Films with (11-20) faces: band gap, electron affinity and ionisation energy

Calculations with HSE06@PBE, run in GPAW 26.7.0, supplied the band gap, electron affinity and ionisation energy of the 7 films with (11-20) faces collected in the table below. The geometry of each crystal came from an earlier relaxation with PBE, a method other than the one used for the values here.

```
crystal              crystal structure                    film  band gap (eV)  electron affinity (eV)  ionisation energy (eV)
CsRbI2(11-20)                     R-3m                  10.8 Å           4.32                     1.6                   5.913
AlInAs2(11-20)                     R3m                   6.3 Å           1.02                     4.5                   5.500
LiGaAsI(11-20)                     R3m                  12.4 Å           1.73                     3.8                   5.497
Pb3Se2S(11-20)                   P-3m1                   8.7 Å           1.83                     3.4                   5.191
Al4Ga6Sb5As5(11-20)                  –  9 Å, As at the surface           1.18                     3.9                   5.114
NaSbSeS(11-20)                     R3m                  10.2 Å           1.56                     3.5                   5.024
Li3LaSeC(11-20)                   P3m1                   6.1 Å           1.58                     1.9                   3.510
```

At one end of the range stands CsRbI2(11-20), whose band gap of 4.32 eV is the largest here. At the other end is AlInAs2(11-20), with 1.02 eV. As a rule, crystals with a larger electron affinity here have a smaller band gap, though the pattern is not without exceptions. Not every crystal follows suit. Although LiGaAsI(11-20) exceeds NaSbSeS(11-20) in electron affinity, with 3.8 eV against 3.5 eV, its band gap of 1.73 eV is larger than that of NaSbSeS(11-20), which is 1.56 eV. Taken as a group, the 3 crystals that contain arsenic reach an average band gap of 1.31 eV, whereas the rest average 2.32 eV.